## Computed band gaps of crystals that contain oxygen

For 11 crystals that contain oxygen we computed the band gaps at the PBE+D4 level in CP2K. The results are given in the following table. The geometries come from an earlier relaxation with PBEsol. The mean atomic mass is not a calculated result. It follows directly from the formula.

| crystal | structure | band gap (eV) | mean atomic mass (u) |
|---|---|---|---|
| NaAuH2O2 | Pm | 0.0 | 42.33 |
| MgZn2CdO4 | P3m1 | 0.4 | 41.43 |
| ZnGaTlO4 | R3m | 0.5 | 57.64 |
| LiCu7O4 | C2/m | 0.9 | 42.98 |
| Ca4P2O | I4/mmm | 1.2 | 34.04 |
| KIO3 | R3m | 2.1 | 42.80 |
| ZnAlGaO4 | Imma | 3.2 | 32.30 |
| KLaC2O6 | Cm | 4.5 | 29.80 |
| Li2HIO | Pnma | 4.5 | 31.56 |
| Si2N2O | Cmc2_1 | 5.1 | 20.04 |
| SiO2 | Pna2_1 | 7.1 | 20.03 |

The largest band gap in the table belongs to SiO2 (7.1 eV), and the smallest to NaAuH2O2 (0.0 eV). Broadly speaking, the crystals whose mean atomic mass is higher are the ones whose band gap is smaller. One exception is ZnGaTlO4 compared with NaAuH2O2: ZnGaTlO4 has the higher mean atomic mass of the two (57.64 u against 42.33 u), yet its band gap is larger (0.5 eV against 0.0 eV).